Table: ionisation energy and minimum direct gap of films with (11-20) faces

The table below lists the ionisation energy and minimum direct gap of 13 films with (11-20) faces, calculated with PBE in Quantum ESPRESSO 7.5.

| crystal | crystal structure | film | ionisation energy (eV) | minimum direct gap (eV) |
|---|---|---|---|---|
| In5Sb2As2P(11-20) | R3m | 8.9 Å | 4.8 | 0.8 |
| MgAl2N2(11-20) | R-3m | 6.1 Å | 4.0 | 1.0 |
| Al2Ga2InSb5(11-20) | R3m | 8.9 Å | 4.7 | 1.0 |
| In5AsP4(11-20) | R3m | 8.5 Å | 5.2 | 1.1 |
| Si3GeSn2(11-20) | P3m1 | 6.3 Å, H-capped | 4.7 | 1.4 |
| Ga2In3Sb2As3(11-20) | R3m | 4.4 Å | 5.0 | 1.5 |
| HgCdTe2(11-20) | R3m | 4.7 Å | 5.3 | 1.5 |
| AlGa2As3(11-20) | P3m1 | 4.1 Å | 5.4 | 1.8 |
| AlH3(11-20) | R-3c | 11.2 Å | 6.6 | 2.1 |
| MgZnO2(11-20) | P-6m2 | 7.0 Å | 4.9 | 2.3 |
| AlN(11-20) | wurtzite | 6.3 Å | 5.8 | 2.8 |
| BN(11-20) | wurtzite | 10.2 Å | 6.7 | 4.3 |
| BaCaF4(11-20) | R-3m | 8.4 Å | 6.5 | 5.5 |

The ionisation energy ranges from 4.0 eV for MgAl2N2(11-20) to 6.7 eV for BN(11-20). The minimum direct gap and the ionisation energy broadly move together. A crystal with a larger minimum direct gap will usually have a higher ionisation energy, though not always. MgZnO2(11-20) and HgCdTe2(11-20) go against this tendency. The minimum direct gap is larger for MgZnO2(11-20) (2.3 eV) than for HgCdTe2(11-20) (1.5 eV), whereas the ionisation energy of MgZnO2(11-20), 4.9 eV, is lower than that of HgCdTe2(11-20), 5.3 eV. The same is true of AlN(11-20) and AlH3(11-20). With a minimum direct gap of 2.8 eV, AlN(11-20) sits above AlH3(11-20) at 2.1 eV, yet the ionisation energy of AlN(11-20) (5.8 eV) is lower than that of AlH3(11-20) (6.6 eV).